Exercise: density of states near the Fermi level, distance to the site's neighbours and change in volume per atom for point defects in crystals that contain hafnium

The density of states near the Fermi level, distance to the site's neighbours and change in volume per atom of 15 point defects in crystals that contain hafnium were calculated with PBEsol. The program was GPAW 26.7.0. The results are in the table.

```
crystal,crystal structure,defect,DOS within 0.4 eV of the Fermi level (states/eV per atom),mean distance to neighbours (Å),change in volume (%)
HfC,I4/mmm,"6.25% Sc, +0.5% biaxial strain in the (001) plane",0.153,2.3267,-0.023
HfN,rock salt,"C-doped, cell of 32 atoms",0.288,2.2416,0.473
ZrHfN2,P4/mmm,"25% Pb, +1% biaxial strain in the (001) plane",0.294,2.4175,2.434
Hf2TlC,P6_3/mmc,12.5% S,0.307,2.4162,1.750
ZrHf2TiN4,Pmmm,25% C,0.313,2.2226,1.985
HfTiN2,P4/mmm,25% C,0.349,2.2005,1.458
ZrHfTiN3,P3m1,"Bi-doped, cell of 24 atoms",0.351,2.3387,5.343
Hf2PtIrSi2,Pmc2_1,"Au-doped, cell of 24 atoms",0.426,2.5447,0.596
Hf2Ge,I4/mcm,25% Zr,0.462,3.1935,0.714
HfRuP,P-62m,"B-doped, cell of 27 atoms",0.474,2.5205,-1.132
HfTiGe2,Amm2,12.5% Zr,0.514,2.9636,0.095
HfVSi,P4/nmm,"Al-doped, cell of 24 atoms",0.525,2.6728,0.892
Hf6NiSb2,P-62m,25% Bi,0.628,2.9901,1.015
HfAlTlBi2,P-4m2,"Ge-doped, cell of 25 atoms",0.640,2.7325,-2.031
Hf3Si2,P4/mbm,"Zr-doped, cell of 30 atoms",0.660,2.7586,0.150
```

The density of states near the Fermi level ranges from 0.153 states/eV per atom for HfC with 6.25% Sc to 0.660 states/eV per atom for Zr-doped Hf3Si2. As a rule, the density of states near the Fermi level is higher in the crystals whose distance to the site's neighbours is larger. The rule is not strict.

The trend fails for Hf2Ge with 25% Zr and Ge-doped HfAlTlBi2. Their distance to the site's neighbours values are 3.1935 Å and 2.7325 Å. Their density of states near the Fermi level values are 0.462 states/eV per atom and 0.640 states/eV per atom. The density of states near the Fermi level of Hf2Ge with 25% Zr is lower, although its distance to the site's neighbours is larger. HfC with 6.25% Sc and HfTiN2 with 25% C give a second exception. HfC with 6.25% Sc has the larger distance to the site's neighbours, 2.3267 Å against 2.2005 Å. Yet its density of states near the Fermi level is lower, at 0.153 states/eV per atom against 0.349 states/eV per atom for HfTiN2 with 25% C. 5 crystals in the table contain nitrogen. Their mean density of states near the Fermi level is 0.319 states/eV per atom. The other crystals have a mean density of states near the Fermi level of 0.479 states/eV per atom.